This table gives computed effective electron mass, band gap and formation energy for 8 crystals that contain selenium. The calculations used r2SCAN as implemented in VASP.

```
crystal,structure,electron mass (mₑ),band gap (eV),formation energy (eV/atom)
Rh3IrSb4Se4,R3,0.4,0.835,-0.6226
LaTlSe2,R-3m,1.3,2.003,-1.6753
PtSnSeS3,Ima2,0.4,0.682,-0.4715
Mg3Cd2Te3Se2,Cm,0.2,1.880,-0.9680
LuAgSeS,I4_1md,0.2,1.233,-1.4063
RhIrSb2Se2,P2_1,0.3,0.964,-0.6017
CaMg2Se3,P-3m1,0.4,2.882,-1.7252
Sc2AlGaSe6,Cm,0.3,0.572,-1.2859
```

Crystals with a higher formation energy tend to have a smaller band gap. The trend is not strict. RhIrSb2Se2 and Sc2AlGaSe6 form an exception. RhIrSb2Se2 leads in formation energy, with −0.6017 eV/atom against −1.2859 eV/atom. Its band gap is larger nonetheless, with 0.964 eV against 0.572 eV. The band gap spans from 0.572 eV for Sc2AlGaSe6 to 2.882 eV for CaMg2Se3. These calculations do not show whether all of these crystals can be made. Some exist only on paper.